**On the substitution energy and maximum gap near the Fermi level of point defects in crystals that contain germanium**

The table lists the substitution energy and maximum gap near the Fermi level of 16 point defects in crystals that contain germanium, calculated with PBE in GPAW.

```
crystal	crystal structure	defect	substitution energy (eV)	max. gap near the Fermi level (eV)
Si2Ge	Cm	Ga-doped, cell of 36 atoms	0.46	0.28
Ge2SnTe2Se	P3m1	Cl-doped, cell of 24 atoms	0.11	0.21
GeSiC2	P-4m2	Bi-doped, cell of 32 atoms	4.40	1.42
AlCuGe2P4	I-4	Sn-doped, cell of 32 atoms	1.82	0.36
Be2SiGeAs4	I-4	Ga-doped, cell of 40 atoms	0.15	0.57
GeSnSe4	I-4	In-doped, cell of 30 atoms	0.48	1.32
Si5Ge7	P3m1	B-doped, cell of 36 atoms	0.85	0.38
NaGe3P3	Pmc2_1	As-doped, cell of 28 atoms	0.07	1.07
Si5Ge7N16	P1	C-doped, cell of 28 atoms	2.78	1.94
SiGe2	Pm	Ga-doped, cell of 24 atoms	0.24	0.33
Si7Ge5	Cm	Ga-doped, cell of 24 atoms	0.52	0.38
SiGe	Pmma	Bi-doped, cell of 32 atoms	1.40	0.27
Si7Ge	Pm	P-doped, cell of 32 atoms	0.20	0.36
Li2CdGeSe4	I-42m	Zn-doped, cell of 40 atoms	-0.02	1.30
GeO2	P4_12_12	B-doped, cell of 24 atoms	0.36	2.91
Ge3N4	I-43d	Sn-doped, cell of 28 atoms	0.88	1.26
```

At the top of the range in substitution energy stood Bi-doped GeSiC2 with 4.40 eV, and at the bottom Zn-doped Li2CdGeSe4 with -0.02 eV. The values showed no evident connection between maximum gap near the Fermi level and substitution energy.